Calculated effective electron mass and minimum direct gap of crystals that contain magnesium

The table below lists the effective electron mass and minimum direct gap of 10 crystals that contain magnesium, calculated at the PBEsol+D3(BJ) level with GPAW. Before these calculations, all structures had been relaxed using PBE. Mean atomic masses are taken from the formulae rather than from the calculations.

| crystal | structure | electron mass (mₑ) | mean atomic mass (u) | minimum direct gap (eV) |
|---|---|---|---|---|
| SrMgCl4 | Cmc2_1 | 0.37 | 42.29 | 4.7 |
| SrMg2P2 | P-3m1 | 0.38 | 39.64 | 2.1 |
| Mg4Te3S | P-4m2 | 0.20 | 64.01 | 2.0 |
| SrMg2Sb2 | P-3m1 | 0.30 | 75.95 | 1.5 |
| SrMg2As2 | P-3m1 | 0.35 | 57.21 | 1.4 |
| MgSiAs2 | Pna2_1 | 0.37 | 50.56 | 1.4 |
| Mg2Zn2TeSe3 | Cm | 0.14 | 67.99 | 1.3 |
| Mg3Cd3Te5Se | P3m1 | 0.11 | 93.93 | 1.0 |
| SrMg2Bi2 | P-3m1 | 0.03 | 110.84 | 0.4 |
| MgZnCd2O4 | Pm | 0.12 | 47.31 | 0.4 |

On the whole, crystals with a larger effective electron mass also have a larger minimum direct gap. Compare MgSiAs2 with Mg4Te3S: effective electron mass 0.37 mₑ against 0.20 mₑ, minimum direct gap 1.4 eV against 2.0 eV. Here the larger effective electron mass comes with a smaller minimum direct gap, contrary to the tendency. The effective electron mass ranges from 0.03 mₑ for SrMg2Bi2 to 0.38 mₑ for SrMg2P2. Averaged over the 3 crystals that contain tellurium, the effective electron mass is 0.15 mₑ. For the others the mean is 0.27 mₑ. Going down the group, with only one element changing, the effective electron mass falls at each step: SrMg2P2 0.38 mₑ, SrMg2As2 0.35 mₑ, SrMg2Sb2 0.30 mₑ, SrMg2Bi2 0.03 mₑ.